# Calculated effective hole mass and minimum direct gap of crystals that contain aluminium

The table lists the effective hole mass and minimum direct gap of 12 crystals that contain aluminium, as calculated with vdW-DF-cx in SIESTA 5.4.2. Before the present calculations, all structures had been relaxed using PBE.

\begin{tabular}{lrrr}
\hline
crystal & structure & hole mass (mₑ) & minimum direct gap (eV) \\
\hline
Al4SbAs2P & Amm2 & 0.232 & 0.7 \\
AlGa5N6 & P31m & 0.438 & 2.1 \\
Y2Al2BN5 & R3m & 4.553 & 1.7 \\
AlInP2 & R3m & 0.298 & 1.3 \\
AlB5N6 & P31m & 0.748 & 5.2 \\
LaYAl2O6 & P4/mmm & 1.341 & 3.2 \\
ScAlN2 & C2/m & 0.429 & 1.2 \\
Sc2Al2BN5 & R3m & 5.573 & 2.1 \\
Al4InSb5 & Imm2 & 0.142 & 0.9 \\
Sc5AlN6 & P31m & 0.376 & 0.7 \\
Sr4AlSbO8 & C2/m & 2.574 & 2.6 \\
GaAlSb2 & Cm & 0.079 & 0.5 \\
\hline
\end{tabular}

In most cases, the effective hole mass is larger where the minimum direct gap is larger. One departure is seen for AlB5N6, whose minimum direct gap of 5.2 eV is larger than the 2.1 eV of Sc2Al2BN5, while its effective hole mass of 0.748 mₑ is smaller than the 5.573 mₑ of Sc2Al2BN5. A further exception is formed by LaYAl2O6 and Y2Al2BN5: LaYAl2O6 has the larger minimum direct gap of the two (3.2 eV against 1.7 eV), yet its effective hole mass is smaller than that of Y2Al2BN5 (1.341 mₑ against 4.553 mₑ). A mean minimum direct gap of 3.0 eV is found for the 3 crystals that contain boron. The others average 1.5 eV.